## Crystals of space group Amm2, calculated longitudinal speed of sound and mean nearest-neighbour distance

Using UPET with PET-OMat-S, we computed the longitudinal speed of sound and mean nearest-neighbour distance of 14 crystals of space group Amm2. The table gives the values.

```json
[
  {"crystal": "Ta2Nb3CN4", "longitudinal speed of sound (km/s)": 7.4, "mean nearest-neighbour distance (Å)": 2.238},
  {"crystal": "TaNb4N5", "longitudinal speed of sound (km/s)": 8.1, "mean nearest-neighbour distance (Å)": 2.239},
  {"crystal": "RhRu11", "longitudinal speed of sound (km/s)": 6.6, "mean nearest-neighbour distance (Å)": 2.650},
  {"crystal": "TaWMoP3", "longitudinal speed of sound (km/s)": 6.1, "mean nearest-neighbour distance (Å)": 2.481},
  {"crystal": "Mg4GaInAg2S8", "longitudinal speed of sound (km/s)": 4.8, "mean nearest-neighbour distance (Å)": 2.429},
  {"crystal": "CuAuPd4Sn2", "longitudinal speed of sound (km/s)": 3.8, "mean nearest-neighbour distance (Å)": 2.781},
  {"crystal": "Ag2HgSnSe2S2", "longitudinal speed of sound (km/s)": 3.3, "mean nearest-neighbour distance (Å)": 2.547},
  {"crystal": "TaNb5C6", "longitudinal speed of sound (km/s)": 6.7, "mean nearest-neighbour distance (Å)": 2.277},
  {"crystal": "Ti3Nb2VN6", "longitudinal speed of sound (km/s)": 8.5, "mean nearest-neighbour distance (Å)": 2.129},
  {"crystal": "ZrNbCu2", "longitudinal speed of sound (km/s)": 4.3, "mean nearest-neighbour distance (Å)": 2.622},
  {"crystal": "TaNbMoP3", "longitudinal speed of sound (km/s)": 6.6, "mean nearest-neighbour distance (Å)": 2.510},
  {"crystal": "MnCd3S4", "longitudinal speed of sound (km/s)": 4.2, "mean nearest-neighbour distance (Å)": 2.492},
  {"crystal": "Al5CoNiPt2Ru", "longitudinal speed of sound (km/s)": 5.3, "mean nearest-neighbour distance (Å)": 2.544},
  {"crystal": "Zr2NiPt", "longitudinal speed of sound (km/s)": 4.6, "mean nearest-neighbour distance (Å)": 2.725}
]
```

In most cases, the crystals with the larger mean nearest-neighbour distance showed the lower longitudinal speed of sound. RhRu11 and MnCd3S4 went against the tendency. The mean nearest-neighbour distance was larger for RhRu11 (2.650 Å) than for MnCd3S4 (2.492 Å), while the longitudinal speed of sound of RhRu11 (6.6 km/s) was higher than that of MnCd3S4 (4.2 km/s). We saw the same kind of deviation for TaNbMoP3 and Mg4GaInAg2S8. Here TaNbMoP3 showed the larger mean nearest-neighbour distance (2.510 Å, compared with 2.429 Å for Mg4GaInAg2S8), but the longitudinal speed of sound computed for TaNbMoP3, 6.6 km/s, was higher than the 4.8 km/s computed for Mg4GaInAg2S8. TaNbMoP3 and MnCd3S4 were close in mean nearest-neighbour distance, at 2.510 Å and 2.492 Å, yet far apart in longitudinal speed of sound, at 6.6 km/s and 4.2 km/s. The mean nearest-neighbour distance ranged from 2.129 Å for Ti3Nb2VN6 to 2.781 Å for CuAuPd4Sn2.